**Survey of density, density of states near the Fermi level, lattice parameter a and formation energy in crystals of space group P4/nmm that contain antimony**

Calculations with r2SCAN+SOC in the unnamed plane-wave code gave the density, density of states near the Fermi level, lattice parameter a and formation energy of the 8 crystals of space group P4/nmm that contain antimony shown below.

| crystal | density (g/cm³) | DOS within 0.2 eV of the Fermi level (states/eV per atom) | a (Å) | formation energy (eV/atom) |
|---|---|---|---|---|
| TaSiSb | 10.06 | 0.192 | 3.66 | -0.31 |
| LaAgBiSb | 8.63 | 0.191 | 4.51 | -0.79 |
| ThSbTe | 8.80 | 0.413 | 4.45 | -1.21 |
| LaPdBiSb | 8.88 | 0.566 | 4.61 | -0.94 |
| ThSbS | 8.46 | 0.400 | 4.20 | -1.54 |
| ThSbSe | 8.89 | 0.429 | 4.29 | -1.45 |
| YScSb | 5.52 | 0.812 | 4.34 | -1.03 |
| ThSb2 | 8.82 | 0.360 | 4.40 | -0.93 |

LaPdBiSb shows the largest lattice parameter a of the set, 4.61 Å, and TaSiSb the smallest, 3.66 Å. The lattice parameter a and the formation energy show no evident connection here. Replacing one element by the next member of its group raises the lattice parameter a at each step: ThSbS 4.20 Å, ThSbSe 4.29 Å, ThSbTe 4.45 Å.